### Shear modulus, Poisson's ratio and maximum zone-centre phonon frequency without LO shift of crystals of three elements

Here are 8 crystals of three elements with their shear modulus, Poisson's ratio and maximum zone-centre phonon frequency without LO shift, all calculated with PET-MAD-S 1.6 in UPET.

```
crystal                shear modulus (GPa)  Poisson's ratio  max. phonon at Γ, no LO shift (cm⁻¹)
Hf4RuN5 (I4/mmm)                     61.47           0.3770                                 634.6
NaAuAs (P6_3/mmc)                    13.33           0.3599                                 202.9
NaBeAs (half-Heusler)                29.59           0.2950                                 434.8
Zr4Ta3N7 (C2/m)                     110.13           0.2934                                 537.1
GePb4C3 (Amm2)                       30.48           0.2915                                 462.1
BaMg2Pb (P4/mmm)                     13.77           0.2853                                 204.5
Al5GaP6 (P31m)                       48.34           0.2523                                 436.0
Si4GeC5 (Imm2)                      170.72           0.1685                                 869.8
```

NaAuAs has the lowest maximum zone-centre phonon frequency without LO shift, 202.9 cm⁻¹, and Si4GeC5 the highest, 869.8 cm⁻¹. I see a tendency for the maximum zone-centre phonon frequency without LO shift to be higher in crystals whose shear modulus is higher. Compare Zr4Ta3N7 with Hf4RuN5. The shear modulus is 110.13 GPa for Zr4Ta3N7 and 61.47 GPa for Hf4RuN5. The maximum zone-centre phonon frequency without LO shift is 537.1 cm⁻¹ and 634.6 cm⁻¹. So Zr4Ta3N7 has the higher shear modulus and yet the lower maximum zone-centre phonon frequency without LO shift.